Data for crystals that contain nitrogen: basal-plane lattice thermal conductivity at 300 K, effective electron mass, density and mean nearest-neighbour distance

Listed here are the basal-plane lattice thermal conductivity at 300 K, effective electron mass, density and mean nearest-neighbour distance of 6 crystals that contain nitrogen, each value calculated with PBEsol in Quantum ESPRESSO.

| crystal | basal-plane lattice thermal conductivity at 300 K (W/(m K)) | electron mass (mₑ) | density (g/cm³) | mean nearest-neighbour distance (Å) |
|---|---|---|---|---|
| AlB2N3 (I-4m2) | 220 | 0.427 | 3.446 | 1.645 |
| GaInB2N4 (I-4) | 38 | 0.404 | 6.112 | 1.712 |
| ScInN2 (I-42d) | 31 | 0.448 | 5.282 | 2.106 |
| ScInN2 (P-4m2) | 64 | 0.269 | 5.283 | 2.107 |
| ScIn3N4 (P3m1) | 67 | 0.107 | 6.142 | 2.126 |
| ScGaN2 (R-3m) | 12 | 0.491 | 5.765 | 2.162 |

Of the crystals listed, ScGaN2 has the largest effective electron mass (0.491 mₑ) and ScIn3N4 the smallest effective electron mass (0.107 mₑ). I find that a higher basal-plane lattice thermal conductivity at 300 K usually goes with a smaller effective electron mass here. The tendency does not hold for AlB2N3 and ScInN2 (P-4m2). The basal-plane lattice thermal conductivity at 300 K of AlB2N3 is higher (220 W/(m K) against 64 W/(m K)), but its effective electron mass (0.427 mₑ) is larger than that of ScInN2 (P-4m2) (0.269 mₑ).